Below are 11 crystals that contain tellurium. Their volume per atom and formation energy come from SevenNet-l3i5 calculations carried out in SevenNet.

```
crystal               volume per atom (Å³)  formation energy (eV/atom)
Eu2TeSe (R-3m)                        32.4                      -1.843
ZnCdTe2 (R-3m)                        26.4                      -0.220
CdPbTe2 (P3m1)                        42.0                      -0.350
In2TeO2 (I4/mmm)                      17.4                      -0.973
GaInTeSe (P2/m)                       27.1                      -0.310
SnPbTe2 (R-3m)                        34.2                      -0.355
CdCu2SnTe4 (Ama2)                     31.0                      -0.223
Cd2Sn2TeS3 (Pmmm)                     24.5                      -0.392
GdYTe2 (P-6m2)                        30.2                      -1.378
Ag2Sb2TeSe3 (I4/mmm)                  25.1                      -0.098
MnCdTeSe (Cm)                         30.6                      -0.400
```

Knowing the volume per atom of a crystal in this table says little about its formation energy. Of all entries, Ag2Sb2TeSe3 has the highest formation energy (-0.098 eV/atom) and Eu2TeSe has the lowest (-1.843 eV/atom).

Although the volume per atom of GdYTe2 (30.2 Å³) is close to that of MnCdTeSe (30.6 Å³), their formation energies differ clearly: -1.378 eV/atom against -0.400 eV/atom. A mean formation energy of -0.317 eV/atom holds for the 5 crystals that contain cadmium, against -0.826 eV/atom for the rest. Not all of these crystals have been made, and calculations like these cannot show whether they can be.